Calculated maximum gap near the Fermi level and maximum atomic spin moment of point defects in crystals that contain aluminium

Listed below are 13 point defects in crystals that contain aluminium together with their maximum gap near the Fermi level and maximum atomic spin moment, as calculated in VASP at the PBE level. The geometries used here come from an earlier relaxation with PBEsol.

\begin{tabular}{lrrrr}
\hline
crystal & crystal structure & defect & max. gap near the Fermi level (eV) & max. spin moment of an atom (μB) \\
\hline
AlGa5Se3S3 & – & Se-on-Ga antisite (next to 1 Al, 2 S and 1 Se), sheet, cell of 36 atoms & 1.52 & 0.126 \\
Li2AlGaO4 & C2/m & Zn-doped, cell of 32 atoms & 4.44 & 0.133 \\
Al2PbS4 & Cccm & H interstitial, cell of 29 atoms & 1.79 & 0.158 \\
AlF3 & ReO3 type & 11.1\% Zn & 7.14 & 0.180 \\
AlTlF4 & I4/mcm & S-doped, cell of 24 atoms & 2.17 & 0.370 \\
V2AlAuO7 & C2 & W-doped, cell of 33 atoms & 1.46 & 0.371 \\
Al2GaInN4 & Pmm2 & Ga vacancy, cell of 31 atoms & 1.00 & 0.440 \\
Ca4Al6O13 & I-43m & 3.85\% N & 2.17 & 0.539 \\
AlGa2InO6 & Cm & Ga vacancy (site 2 of 2), cell of 29 atoms & 2.02 & 0.542 \\
ScZnAlO4 & R3m & Cu-doped, −3\% biaxial strain in the (0001) plane, cell of 28 atoms & 2.36 & 0.579 \\
AlGa3O6 & Cm & Ga vacancy (site 3 of 3), cell of 29 atoms & 2.58 & 0.581 \\
AlInS3 & R3c & Ti-doped, cell of 30 atoms & 1.17 & 0.729 \\
AlInO3 & R3c & W-doped, cell of 40 atoms & 2.68 & 2.294 \\
\hline
\end{tabular}

The largest maximum atomic spin moment in the table belongs to W-doped AlInO3, at 2.294 μB, and the smallest to the Se-on-Ga antisite in AlGa5Se3S3, at 0.126 μB. Knowing the maximum atomic spin moment of a crystal here tells us little about its maximum gap near the Fermi level. The 4 crystals that contain indium have a mean maximum atomic spin moment of 1.001 μB, the others a mean of 0.337 μB.